The table lists mean nearest-neighbour distance and surface energy for 19 films that contain aluminium, calculated with SevenNet-0+D3(BJ) in SevenNet 0.13.0.

| crystal | crystal structure | film | mean nearest-neighbour distance (Å) | surface energy (J/m²) |
|---|---|---|---|---|
| ScAl5N6(010) | C2/m | 8.8 Å | 1.94 | 3.935 |
| Sc4AlN5(100) | C2/m | 18.2 Å | 2.11 | 3.620 |
| Al2SiGeO7(010) | Cm | 3.9 Å | 1.77 | 2.293 |
| AlGa2N3(11-20) | P3m1 | 7.9 Å | 1.88 | 2.213 |
| ScAl3N4(11-20) | P3m1 | 6.4 Å | 1.86 | 2.060 |
| InAlN2(110) | I-42d | 10.1 Å | 1.93 | 2.019 |
| Al4C3(10-11) | R-3m | 8.7 Å | 1.96 | 1.883 |
| TaAlO4(010) | Pbcn | 11.3 Å | 1.84 | 1.465 |
| GaAlN2(110) | P4/mmm | 8.3 Å | 2.03 | 1.283 |
| AlGaO3(010) | Cc | 11.2 Å | 1.74 | 1.155 |
| Al2Ga2InP5(100) | Imm2 | 5.9 Å | 2.36 | 0.989 |
| AlInCdO4(11-20) | R3m | 6.7 Å | 1.98 | 0.984 |
| GaAlP2(11-20) | P3m1 | 3.8 Å | 2.32 | 0.869 |
| Al2InAs2P(010) | Cm | 8.1 Å | 2.40 | 0.817 |
| Al2AsP(11-20) | P3m1 | 3.9 Å | 2.36 | 0.778 |
| AlAs(10-10) | wurtzite | 17.4 Å | 2.44 | 0.775 |
| AlIn2SbAs2(010) | Imm2 | 8.7 Å | 2.59 | 0.613 |
| GaAlSb2(11-20) | P3m1 | 6.5 Å | 2.65 | 0.550 |
| AlGa2Sb3(11-20) | P3m1 | 4.3 Å | 2.63 | 0.516 |

The highest surface energy belongs to ScAl5N6(010) (3.935 J/m²), the lowest to AlGa2Sb3(11-20) (0.516 J/m²). Crystals whose surface energy is higher tend to have a smaller mean nearest-neighbour distance.

An exception: Sc4AlN5(100) has the higher surface energy (3.620 J/m² against 1.155 J/m² for AlGaO3(010)) but a larger mean nearest-neighbour distance (2.11 Å against 1.74 Å). Averaged over the 3 crystals that contain scandium, the surface energy is 3.205 J/m². For the rest it is 1.200 J/m².